What you see in the table are the outward shift of the neighbours and density of states near the Fermi level of 14 point defects in crystals that contain titanium, calculated with PBEsol using the unnamed code.

```
crystal,crystal structure,defect,mean outward shift of neighbours (Å),DOS within 0.4 eV of the Fermi level (states/eV per atom)
Ti2WMoSi4,Pmm2,"Si vacancy (next to 2 Mo, 6 Si, 2 Ti and 2 W), cell of 31 atoms",-0.07,0.55
TiNbSi4,F222,"Ti-on-Nb antisite, cell of 36 atoms",-0.02,0.28
LiTiO2,R-3m,"Li vacancy, cell of 27 atoms",0.08,0.41
HfTiSi4,F222,"Si vacancy (10-fold site), cell of 35 atoms",-0.01,0.41
ZrTi3Si8,Amm2,"Si vacancy (next to 4 Si, 3 Ti and 1 Zr), cell of 35 atoms",-0.01,0.30
Ti7TaC4,R3m,"C vacancy (next to 6 Ti), cell of 23 atoms",0.03,0.73
TiMo8,I4/mmm,"Ti-on-Mo antisite (next to 6 Mo and 2 Ti), cell of 27 atoms",0.02,0.62
HfTiCN,R-3m,"C vacancy, cell of 31 atoms",0.06,0.32
TiNbCo4,F-43m,"Co-on-Nb antisite, cell of 24 atoms",-0.05,1.47
TiO,P-62m,"O vacancy, cell of 35 atoms",-0.02,0.22
TiNbCN,P-6m2,"Nb vacancy (next to 5 C), cell of 35 atoms",0.02,0.39
ZrTiSi4,Amm2,"Si vacancy (site 3 of 4), cell of 29 atoms",-0.02,0.30
Ti2NbAl9,C2/m,"Al vacancy (site 5 of 5), cell of 35 atoms",-0.03,0.46
Zr2HfTiSi4,Pm,"Hf vacancy, cell of 31 atoms",-0.06,0.42
```

Sorting by outward shift of the neighbours tells you little about the density of states near the Fermi level. The two don't follow each other in any obvious way in this set. The density of states near the Fermi level is highest for the Co-on-Nb antisite in TiNbCo4 (1.47 states/eV per atom) and lowest for the O vacancy in TiO (0.22 states/eV per atom).